## Notes on shear modulus and volume per atom in crystals of space group P6_3/mmc

For each of 9 crystals of space group P6_3/mmc, the shear modulus and volume per atom were calculated with PET-OMat-S, using UPET 0.3.1, and are entered in the table.

```
crystal,shear modulus (GPa),volume per atom (Å³)
MgWN2,192,9.9
RuMoN2,114,10.0
Ta3Al3C5,128,11.3
Ni3Pd,60,12.0
InCo2,23,14.1
Al3Rh,52,15.6
MgCl2,11,26.5
La2Ge,18,28.4
MgI2,7,42.1
```

In crystals whose volume per atom is larger, the shear modulus is mostly lower. Compare Ta3Al3C5 with RuMoN2: Ta3Al3C5 has the larger volume per atom (11.3 Å³ against 10.0 Å³) but the higher shear modulus (128 GPa against 114 GPa).

The largest volume per atom in the table is that of MgI2 (42.1 Å³), the smallest that of MgWN2 (9.9 Å³). Similar volume per atom, different shear modulus: MgWN2 has 9.9 Å³ and 192 GPa, RuMoN2 has 10.0 Å³ and 114 GPa. Averaged over the 3 crystals that contain magnesium, the volume per atom is 26.2 Å³. The remaining crystals average 15.2 Å³.